This table covers 14 point defects in crystals that contain hafnium. It gives their density of states near the Fermi level, distance to the site's neighbours and change in volume per atom, calculated with PBEsol. The program was the unnamed code.

```
crystal	crystal structure	defect	DOS within 0.4 eV of the Fermi level (states/eV per atom)	mean distance to neighbours (Å)	change in volume (%)
HfCoPt6	P4/mmm	Ga-doped, cell of 32 atoms	0.886	2.76	0.51
Hf2TiVSi4	Pm	W-doped, cell of 32 atoms	0.489	2.65	0.16
HfGaNi	P-62m	Zn-doped, cell of 27 atoms	0.450	2.52	-0.14
HfSn2	P6_222	16.7% Ti	0.441	3.06	-1.01
HfNiSi2	Pmn2_1	25% Al	0.432	2.60	5.51
HfTiIr2Si4	Pm	25% Zn, +2% biaxial strain in the (001) plane	0.414	2.62	0.48
HfTi2NbN4	C2/m	16.7% Zr	0.388	2.22	0.12
Zr2HfTi3N6	Cm	8.33% S	0.373	2.40	4.39
HfTi3CN3	R3m	Mo-doped, +4.5% biaxial strain in the (0001) plane, cell of 32 atoms	0.355	2.22	0.04
HfTiSi2	Pmn2_1	25% Zr	0.349	2.74	0.49
ZrHf2Ta3N6	P3m1	16.7% Nb	0.302	2.21	0.03
Hf4WC5	R-3m	Ta-doped, cell of 30 atoms	0.196	2.25	-0.59
Hf4TiC5	R-3m	5% B	0.171	2.30	0.49
HfTi2WO8	Pm	Ta-doped, cell of 48 atoms	0.145	1.94	0.70
```

The largest change in volume per atom belongs to HfNiSi2 with 25% Al, at 5.51 %. The smallest change in volume per atom belongs to HfSn2 with 16.7% Ti, at −1.01 %. Sorting by change in volume per atom gives no clear order in the density of states near the Fermi level.